Maximum atomic spin moment and work function of films that contain iron

Each row is one of 14 films that contain iron. The maximum atomic spin moment and work function come from calculations with PBEsol. The program was Quantum ESPRESSO.

| crystal | crystal structure | film | max. spin moment of an atom (μB) | work function (eV) |
|---|---|---|---|---|
| FeCo5(001) | P2/m | 6.0 Å | 2.52 | 5.155 |
| FeCo(110) | CsCl type | 6.0 Å | 2.83 | 4.999 |
| Fe3Co2(010) | Fmmm | 3.9 Å | 2.67 | 4.938 |
| FePd(10-10) | NiAs type | 9.3 Å | 2.98 | 4.875 |
| AlFeCoNi(110) | P4mm | 4.1 Å | 2.77 | 4.815 |
| FeCo4(110) | I4/mmm | 5.2 Å | 2.84 | 4.786 |
| FeCoNi2(110) | P4mm | 3.5 Å | 2.89 | 4.785 |
| FeCo2Ge(110) | Heusler | 4.0 Å | 2.84 | 4.732 |
| FeNiPd(010) | Imm2 | 3.5 Å | 3.01 | 4.681 |
| MnFeTe2(10-10) | P-3m1 | 7.0 Å | 3.39 | 4.514 |
| Fe3NiB2(110) | Fmm2 | 3.6 Å | 2.41 | 4.495 |
| ScTaFeRu(110) | P4mm | 8.7 Å | 0.84 | 4.409 |
| InFe(001) | – | 7 Å, Fe at the surface | 2.75 | 4.371 |
| Na2CdFeAs2(001) | P-4m2 | 7.2 Å | 2.98 | 2.321 |

These crystals show no clear relation between maximum atomic spin moment and work function.